Shear modulus, Poisson's ratio, volume per atom and bulk modulus of crystals of space group C222

Listed here are 13 crystals of space group C222 together with their shear modulus, Poisson's ratio, volume per atom and bulk modulus, which were obtained from PET-MAD-S 1.6 calculations in UPET.

| crystal | shear modulus (GPa) | Poisson's ratio | volume per atom (Å³) | bulk modulus (GPa) |
|---|---|---|---|---|
| W2MoSi6 | 148.38 | 0.203 | 13.3 | 200.61 |
| TiV2Si6 | 145.42 | 0.152 | 12.8 | 160.65 |
| TiNb2Si6 | 136.94 | 0.158 | 14.3 | 154.29 |
| TiTa2Si6 | 133.64 | 0.165 | 14.1 | 154.78 |
| Ti2TaVSi8 | 126.99 | 0.170 | 13.6 | 149.87 |
| HfTa2Si6 | 125.08 | 0.188 | 14.8 | 158.90 |
| Ti8SeC2S | 51.66 | 0.310 | 15.8 | 118.51 |
| Ca2AuPd3Si4 | 42.72 | 0.316 | 17.7 | 102.04 |
| V2H | 31.27 | 0.414 | 9.7 | 171.31 |
| In3SbP2 | 26.44 | 0.297 | 28.5 | 56.29 |
| AuPdSn8 | 18.96 | 0.343 | 24.9 | 53.94 |
| Mg4Cd5HgTe10 | 10.89 | 0.366 | 34.6 | 36.95 |
| AuPdPb8 | 10.01 | 0.388 | 28.8 | 41.39 |

The lowest Poisson's ratio is found for TiV2Si6 (0.152), the highest Poisson's ratio for V2H (0.414). There is a general tendency for the Poisson's ratio to be lower where the shear modulus is higher. Compared with TiTa2Si6, W2MoSi6 has a higher shear modulus (148.38 GPa vs. 133.64 GPa) and still a higher Poisson's ratio (0.203 vs. 0.165), contrary to the trend. Along the series TiV2Si6 0.152, TiNb2Si6 0.158, TiTa2Si6 0.165, where one element moves down its group, the Poisson's ratio increases at each step. A mean Poisson's ratio of 0.193 is found for the 7 entries that contain silicon, while the remaining entries give 0.353.